For 7 crystals that contain potassium, the table gives maximum zone-centre phonon frequency without LO shift and elastic constant C44. The values come from AM05 calculations that I run in SIESTA. No calculation goes into the mean atomic mass. The formula fixes it.

| crystal | structure | max. phonon at Γ, no LO shift (cm⁻¹) | mean atomic mass (u) | C44 (GPa) |
|---|---|---|---|---|
| KLaBrN | R3m | 368 | 68.0 | 18.2 |
| CsK2P | Heusler | 124 | 60.5 | 10.5 |
| Rb3K3Cu2O2 | P-4m2 | 282 | 53.3 | 10.0 |
| Rb3K3Ag2O2 | P-4m2 | 271 | 62.1 | 9.6 |
| KGeI2Br | P4/mmm | 74 | 89.1 | 7.8 |
| KMgScN2 | P-4m2 | 507 | 27.3 | 4.0 |
| KBaI2Br | P4/mmm | 154 | 102.0 | 1.3 |

Here the elastic constant C44 and the mean atomic mass seem unrelated, at least in any way the table makes clear.